For 8 crystals of three elements, VASP 6.6.1 calculations at the PBE+TS level give the density and volume per atom shown below. Mean atomic mass comes from the formula, not from the calculations.

| crystal | structure | mean atomic mass (u) | density (g/cm³) | volume per atom (Å³) |
|---|---|---|---|---|
| BPO4 | I-4 | 18 | 2.75 | 10.64 |
| BaTiO3 | P4mm | 47 | 6.18 | 12.54 |
| NaCN | Imm2 | 16 | 1.97 | 13.79 |
| CaMn2P2 | P-3m1 | 42 | 4.47 | 15.73 |
| RbCdF3 | cubic perovskite | 51 | 4.98 | 17.01 |
| SrAuSi3 | I4mm | 74 | 6.55 | 18.69 |
| BiClO | P4/nmm | 87 | 7.28 | 19.81 |
| Sr3SnO | Pm-3m | 80 | 5.39 | 24.51 |

- A higher density tends to go with a higher mean atomic mass.
- Against this tendency, the density of BaTiO3 exceeds that of RbCdF3 (6.18 g/cm³ against 4.98 g/cm³), while its mean atomic mass is lower: 47 u against 51 u.
- The volume per atom explains it. Each atom of RbCdF3 occupies 17.01 Å³, against 12.54 Å³ in BaTiO3, enough to make RbCdF3 the less dense of the two although its atoms are heavier.
- Of all entries, BiClO has the highest density (7.28 g/cm³) and NaCN the lowest (1.97 g/cm³).